## The formation energy and density of crystals of space group P3m1

This table lists the formation energy and density of 8 crystals of space group P3m1. All values were calculated with PBE in GPAW 26.7.0.

| crystal | formation energy (eV/atom) | density (g/cm³) |
|---|---|---|
| TiSi3C4 | -0.1600 | 3.3 |
| Al2GaAs3 | -0.4371 | 4.1 |
| Si5Ge6Sn | 0.0646 | 4.1 |
| NbSi5Ge3C3 | 0.3375 | 4.2 |
| Ga2CS | -0.0327 | 4.5 |
| Ge3Sn7C2 | 0.5072 | 5.2 |
| InTlBi2 | 0.1070 | 7.4 |
| Ti2CrMo5N8 | -0.6486 | 7.9 |

Which crystal has the highest formation energy? It is Ge3Sn7C2, at 0.5072 eV/atom. The lowest belongs to Ti2CrMo5N8, at -0.6486 eV/atom. Now compare formation energy and density. In this table there is no clear relation between them. The mean formation energy is 0.3031 eV/atom for the 3 crystals that contain germanium. It is -0.2343 eV/atom for the others in the table.